Listed below are 12 crystals of space group Im-3. For each, the formation energy, lattice parameter a and net spin moment per atom were calculated with PBE+U, using VASP.

```
crystal      formation energy (eV/atom)  a (Å)  net moment per atom (μB)
Mn3CdRu4O12                       −1.55   7.59                      0.35
CaMn3Ir4O12                       −1.60   7.64                      0.55
MgMn4Ni3O12                       −1.65   7.28                      0.30
SrCr7O12                          −2.28   7.50                      1.00
CaZr4Mn3O12                       −3.24   7.97                      0.25
CdNi3Sn4O12                       −1.66   7.79                      0.30
CaMn4Zn3O12                       −1.92   7.39                      0.60
Mn3Cr4AgO12                       −1.95   7.47                      1.10
CaMn3Si4O12                       −2.72   7.13                      0.25
CaCr4Cu3O12                       −1.89   7.38                      0.25
KCr4Ni3O12                        −1.67   7.40                      0.65
RbMn7O12                          −1.90   7.52                      1.30
```

No clear link between the lattice parameter a and the net spin moment per atom appears in these data.